# Worked example: change in volume per atom and distance to the site's neighbours of point defects in crystals that contain sulfur

Here we look at 13 point defects in crystals that contain sulfur. Their change in volume per atom and distance to the site's neighbours were calculated with r2SCAN+D3(BJ), using VASP, and are collected in the table.

```
crystal,crystal structure,defect,change in volume (%),mean distance to neighbours (Å)
TiS3,P2_1/m,25% Sc,3.286,2.6309
NbW3SeS7,P3m1,4.76% Sb,1.166,2.7674
WMo3S8,Pmm2,"Se-doped, cell of 24 atoms",0.955,2.5186
HfSeS,P-6m2,"As-doped, cell of 24 atoms",0.706,2.5796
W4SeS7,P3m1,"Cl-doped, cell of 36 atoms",0.085,2.5418
Sb2AsS2,C2/m,"Ge-doped, cell of 30 atoms",0.055,2.6023
NbWSe3S,P3m1,"Mo-doped, cell of 24 atoms",-0.019,2.5398
Bi3Te2S,P-3m1,"Pb-doped, cell of 36 atoms",-0.152,3.1944
PtS2,CdI2 type,11.1% V,-0.467,2.3985
MoSeS,P-6m2,"Cl-doped, cell of 24 atoms",-1.231,2.4885
ZrHfTeS3,P3m1,"V-doped, cell of 24 atoms",-3.128,2.4490
SnS2,CdI2 type,"Rh-doped, cell of 27 atoms",-4.026,2.3875
GaS,P6_3/mmc,25% C,-6.346,2.1963
```

The change in volume per atom ranges from -6.346 % for GaS with 25% C up to 3.286 % for TiS3 with 25% Sc. Crystals with a larger change in volume per atom mostly have a larger distance to the site's neighbours as well. A case that runs against it is Se-doped WMo3S8, whose change in volume per atom of 0.955 % exceeds the -0.152 % of Pb-doped Bi3Te2S, while its distance to the site's neighbours of 2.5186 Å is smaller than the value for Pb-doped Bi3Te2S, 3.1944 Å.